We calculated the formation energies of 12 crystals of space group I4/mmm with PBEsol, running the calculations in VASP. The table gathers the results. The mean atomic mass is listed for convenience. It is taken from the formula, not from the calculations.

```
crystal     mean atomic mass (u)  formation energy (eV/atom)
CeAl2Ir2                   115.7                      −0.715
In2AgSn2                   115.0                       0.000
Ni3Sn                       73.7                      −0.206
GeSn4S5                     70.8                      −0.405
Sc2Pb3O5F2                  69.1                      −2.444
Ti2InCu                     68.5                      −0.125
ZrMo2Si2                    67.9                      −0.418
Al3InAs4                    61.9                      −0.156
Ni2Cu                       60.3                       0.579
La2ZnO4                     58.2                      −2.851
ScMn4Al8                    37.0                      −0.352
Al6Co                       31.5                      −0.177
```

For formation energy, the table runs from −2.851 eV/atom for La2ZnO4 up to 0.579 eV/atom for Ni2Cu. Plotting formation energy against mean atomic mass for these crystals would give no clear trend. For Sc2Pb3O5F2, the mean atomic mass is 69.1 u and the formation energy is −2.444 eV/atom. For ZrMo2Si2, the mean atomic mass is 67.9 u, close to that of Sc2Pb3O5F2, but the formation energy is −0.418 eV/atom.